The table holds calculated bulk modulus, effective electron mass and elastic constant C13 for 6 crystals that contain tin. The method was PBE, and the program was VASP. The mean atomic mass needs no calculation of the crystal. The formula is enough.

| crystal | structure | bulk modulus (GPa) | electron mass (mₑ) | mean atomic mass (u) | C13 (GPa) |
|---|---|---|---|---|---|
| Zr2HfSnO8 | P-42m | 211.24 | 0.9 | 50.6 | 167 |
| ZnCdSn2O6 | R3 | 128.41 | 0.2 | 51.1 | 74 |
| CdSnF4 | R-3m | 80.52 | 0.6 | 51.2 | 70 |
| Mg2SnSe3 | P-3m1 | 56.55 | 0.3 | 67.4 | 38 |
| ZnSnCl6 | R-3 | 23.82 | 0.5 | 49.6 | 18 |
| Cs2SnPbCl6 | P4/mmm | 22.54 | 0.2 | 80.4 | 9 |

Rank the crystals by elastic constant C13, then by bulk modulus. The two rankings agree exactly. Zr2HfSnO8 has the highest bulk modulus in the table, 211.24 GPa. The lowest bulk modulus belongs to Cs2SnPbCl6, with 22.54 GPa.